### Calculated minimum direct gap, volume per atom and density of crystals that contain aluminium

The table lists the minimum direct gap, volume per atom and density of 17 crystals that contain aluminium, calculated with r2SCAN in the unnamed plane-wave code.

```
crystal,structure,minimum direct gap (eV),volume per atom (Å³),density (g/cm³)
Sr4NbAlO8,C2/m,3.0,13.660,5.196
Al2GaBiSb4,P-4m2,0.7,32.489,5.237
InAlSb2,I-42d,1.0,32.123,4.979
Al3InSb4,Amm2,1.2,30.795,4.602
AlGaO3,R32,5.1,9.067,5.300
AlIn2N3,C2/m,1.7,11.352,7.281
Sc2Al2InN5,C2/m,2.4,10.451,5.223
MgZrAl2O6,R32,4.4,9.400,4.690
Al2GaAs3,Imm2,2.0,22.850,4.220
Y2Sc3Al2InN8,Pmm2,1.1,11.701,5.264
AlBN2,Cm,3.3,8.665,3.152
AlGaInAs3,Cm,1.0,24.547,4.919
Al3InN4,Pmm2,2.5,11.542,4.528
Al3GaInN5,R3m,1.5,11.593,4.806
AlIn3AsP3,Cm,1.4,24.915,4.493
Al3SbAs2,I-4m2,1.6,24.954,3.910
La2ScAlO6,R3,4.6,13.358,5.541
```

Al2GaBiSb4 shows the largest volume per atom of the set, 32.489 Å³, and AlBN2 the smallest, 8.665 Å³. Where the minimum direct gap is larger, the volume per atom is mostly smaller. La2ScAlO6 and Sc2Al2InN5 depart from this. La2ScAlO6 has the larger minimum direct gap (4.6 eV against 2.4 eV), yet its volume per atom is larger (13.358 Å³ against 10.451 Å³). For the 4 entries that contain antimony, the mean volume per atom comes to 30.090 Å³. For the rest it is 14.085 Å³.